Data memo: elastic constant C12, shear modulus and Debye temperature of crystals of space group P3m1

The table lists the elastic constant C12, shear modulus and Debye temperature of 17 crystals of space group P3m1, calculated with r2SCAN in VASP. No calculation is needed for the mean atomic mass, which follows from the formula.

| crystal | C12 (GPa) | shear modulus (GPa) | elastic Debye temperature (K) | mean atomic mass (u) |
|---|---|---|---|---|
| TiNb2SiC4 | 126.1 | 60.9 | 500 | 39 |
| MgSnPbTe3 | 28.1 | 24.2 | 203 | 122 |
| Al2InBi3 | 26.5 | 21.5 | 187 | 133 |
| Ga5InAs6 | 40.6 | 42.8 | 326 | 76 |
| GaAlSb2 | 35.4 | 32.9 | 280 | 85 |
| GaAlN2 | 137.0 | 121.5 | 754 | 31 |
| MgBeHg2Te4 | 32.9 | 15.2 | 165 | 118 |
| InBAsN | 66.4 | 69.7 | 460 | 54 |
| B2PN | 102.1 | 196.9 | 1255 | 17 |
| MgSnPbS3 | 43.0 | 33.0 | 289 | 74 |
| AlInSbAs | 39.3 | 29.9 | 268 | 85 |
| SiC | 97.0 | 184.4 | 1143 | 20 |
| MgSnPbSe3 | 37.1 | 29.3 | 242 | 98 |
| Al2InSb3 | 32.6 | 28.6 | 259 | 89 |
| Al3AsPN | 76.6 | 45.8 | 487 | 33 |
| CdHg2Te2Se | 33.5 | 13.3 | 144 | 141 |
| AlIn3Sb3N | 50.1 | 15.3 | 184 | 94 |

The elastic constant C12 ranges from 26.5 GPa for Al2InBi3 to 137.0 GPa for GaAlN2. The elastic constant C12 and the mean atomic mass tend to move in opposite directions. Where the elastic constant C12 is higher, the mean atomic mass is mostly lower. AlIn3Sb3N departs from the tendency relative to GaAlSb2: a higher elastic constant C12 (50.1 GPa against 35.4 GPa) with a higher mean atomic mass (94 u against 85 u). Another deviation occurs between TiNb2SiC4 and SiC. The elastic constant C12 is higher for TiNb2SiC4 (126.1 GPa) than for SiC (97.0 GPa), whereas the mean atomic mass is higher for TiNb2SiC4 (39 u) than for SiC (20 u). Series with one element exchanged down a group: MgSnPbS3 43.0 GPa, MgSnPbSe3 37.1 GPa, MgSnPbTe3 28.1 GPa. The elastic constant C12 falls at each step. Averaged over the 5 crystals that contain nitrogen, the elastic constant C12 is 86.4 GPa. Over the remaining crystals it is 47.7 GPa.